## Selected crystals that contain oxygen: calculated band gap, effective hole mass and effective electron mass

For each of 7 crystals that contain oxygen, the table gives the band gap, effective hole mass and effective electron mass as calculated with LDA in GPAW. Crystal structures were relaxed beforehand with r2SCAN.

```
crystal	structure	band gap (eV)	hole mass (mₑ)	electron mass (mₑ)
CaHgSO	P6_3mc	0.67	0.35	0.154
GeSnO4	Cmmm	0.96	1.33	0.191
Zn2SiSnO6	R3	2.11	2.48	0.252
YGaO3	P6_3/mmc	2.53	1.16	0.347
SrZrAl2O6	I-42m	2.77	0.98	1.281
HfSnO4	Pmma	2.84	3.80	0.778
BaSr2Hf3O9	P4/mmm	3.54	1.26	0.460
```

The band gap ranges from 0.67 eV for CaHgSO to 3.54 eV for BaSr2Hf3O9. The table shows a broad positive relation between effective electron mass and band gap: a larger effective electron mass usually accompanies a larger band gap. Counter to this, SrZrAl2O6 combines a larger effective electron mass than BaSr2Hf3O9 (1.281 mₑ against 0.460 mₑ) with a smaller band gap (2.77 eV against 3.54 eV).